# Crystals that contain samarium compared by formation energy and volume per atom

For 9 crystals that contain samarium, the formation energy and volume per atom were computed with PBE, using VASP 6.6.1. The results are given in the table. The mean atomic mass in the table is not a result of the calculations. It follows directly from the formula.

```
crystal      structure  mean atomic mass (u)  formation energy (eV/atom)  volume per atom (Å³)
SmNi4C4         P4_2/n                  48.1                        0.12                  10.4
SmMg3MnCu         Cmmm                  57.0                        0.04                  21.2
SmMn3FeSi       P6/mmm                  66.5                       -0.12                  15.1
Sm2Ga2Co5         R-3m                  81.6                       -0.28                  15.4
Sm4V3B6           R-3m                  63.0                       -0.34                  14.8
RbSmFe4As4      P4/mmm                  75.9                       -0.44                  19.0
Sm2Mn3Cu9P7         Pm                  59.7                       -0.45                  14.4
Sm4FeNi2Si8       Pmm2                  66.6                       -0.72                  17.8
Sm3MnAs2          Pnma                 109.3                       -0.85                  23.6
```

Crystals with a higher mean atomic mass mostly have a lower formation energy, though this is a tendency and not a strict rule. The trend does not hold for Sm2Ga2Co5 and Sm2Mn3Cu9P7. The mean atomic mass is 81.6 u for Sm2Ga2Co5 and 59.7 u for Sm2Mn3Cu9P7, while the formation energy is -0.28 eV/atom and -0.45 eV/atom respectively, so the formation energy of Sm2Ga2Co5 is higher.

The formation energy ranges from -0.85 eV/atom for Sm3MnAs2 to 0.12 eV/atom for SmNi4C4. Although the mean atomic mass of SmMn3FeSi (66.5 u) is close to that of Sm4FeNi2Si8 (66.6 u), their formation energies differ clearly, at -0.12 eV/atom and -0.72 eV/atom.

Keep in mind that these calculations say nothing about whether each crystal can be made. Some of them are known only from calculations.